Calculations with PBE+U in VASP supplied the formation energy and net spin moment per atom shown below for 11 crystals of space group C2/c.

\begin{tabular}{lrr}
\hline
crystal & formation energy (eV/atom) & net moment per atom (μB) \\
\hline
MnFeCoO4 & -1.730 & 0.86 \\
TlNiPO4 & -2.020 & 0.00 \\
VAgW2O8 & -2.025 & 0.17 \\
MnNiPO5 & -2.196 & 0.25 \\
TaFePbO5 & -2.400 & 0.00 \\
Sr3CrPtO6 & -2.438 & 0.00 \\
Na3CrP2O8 & -2.612 & 0.21 \\
KGdW2O8 & -2.679 & 0.58 \\
HfCr2O5 & -2.896 & 0.75 \\
V2TlPbF9 & -2.927 & 0.00 \\
SrInNiF7 & -3.058 & 0.20 \\
\hline
\end{tabular}

Close agreement in formation energy between HfCr2O5 and V2TlPbF9 (−2.896 eV/atom against −2.927 eV/atom) is not matched in net spin moment per atom, where the values are 0.75 μB and 0.00 μB. The formation energy and the net spin moment per atom show no clear relation in this table.